We calculate the shear modulus and bulk modulus of 15 crystals that contain magnesium with MACE-MPA-0, using MACE 0.3.16, and collect the results in the table below.

| crystal | shear modulus (GPa) | bulk modulus (GPa) |
|---|---|---|
| MgZnGeS4 (Imma) | 19 | 66.84 |
| MgTi4CdO8 (F-43m) | 35 | 156.93 |
| MgSb2O6 (P-42_1m) | 75 | 142.12 |
| Mg4CdHgAs4 (Pm) | 13 | 48.89 |
| BaLi2MgAsPO8 (P3) | 50 | 83.65 |
| MgMn2CdO4 (Pm) | 25 | 94.41 |
| Mg2Zn3CdO6 (Pm) | 60 | 148.72 |
| Mg2Cd3HgTe6 (Cm) | 12 | 33.33 |
| Mg3Hg5SeS7 (P3m1) | 15 | 49.43 |
| MgScAu6 (P-6m2) | 30 | 110.65 |
| MgCdGe2As4 (P222_1) | 20 | 54.55 |
| KMgHBr2 (Pmmm) | 18 | 27.22 |
| MgTi6AlC2 (P4/mmm) | 77 | 132.24 |
| MgZn3Cd2S6 (P31m) | 23 | 59.28 |
| MgZn2Hg2S5 (Imm2) | 21 | 57.26 |

In most cases a higher shear modulus comes with a higher bulk modulus. A case that does not fit is the comparison of MgTi6AlC2 (shear modulus 77 GPa, bulk modulus 132.24 GPa) with MgTi4CdO8 (shear modulus 35 GPa, bulk modulus 156.93 GPa), where the higher shear modulus is accompanied by a lower bulk modulus. The shear modulus is highest for MgTi6AlC2, at 77 GPa, and lowest for Mg2Cd3HgTe6, at 12 GPa. Grouping the 5 crystals that contain oxygen gives a mean shear modulus of 49 GPa. Outside this group the mean is 25 GPa.